For 14 crystals of four elements, the electronic permittivity and effective hole mass given here were computed at the PBE level using VASP.

```
crystal    structure  electronic relative permittivity  hole mass (mₑ)
AlB2AsP2        P3m1                              10.1             0.3
YAlGaN3         Imm2                               8.4             0.4
BaPbSeS          R3m                               7.9             0.4
SrTi2PbO6     P4/mmm                               7.3             0.5
CdPbTeSe        Pmm2                               8.3             0.6
ZrTiPb2O6       Pmm2                               6.1             0.6
YScInN3         Imm2                               9.6             0.6
La2TiPbO6        R-3                               6.2             0.9
BaHfAl2O6        R32                               4.7             1.1
Cs2KScH6       Fm-3m                               3.2             1.2
BaZr2PbO6       Amm2                               5.4             1.7
ScGa2InO6         R3                               4.7             2.0
TiTaAlO6      P4_2nm                               5.8             2.0
HfSiN2O         P2_1                               4.0             2.9
```

The effective hole masses and electronic permittivities broadly run against each other: where the effective hole mass is larger, the electronic permittivity is mostly lower. One departure concerns YScInN3 and BaPbSeS. The effective hole mass is 0.6 mₑ for YScInN3 and 0.4 mₑ for BaPbSeS, while the electronic permittivity is 9.6 and 7.9 respectively, so the electronic permittivity of YScInN3 is higher despite the larger effective hole mass. A further exception is ScGa2InO6 compared with Cs2KScH6: the effective hole mass of ScGa2InO6 is larger (2.0 mₑ against 1.2 mₑ), yet its electronic permittivity is higher (4.7 against 3.2). Among the crystals listed, AlB2AsP2 has the highest electronic permittivity, at 10.1, while Cs2KScH6 has the lowest, at 3.2.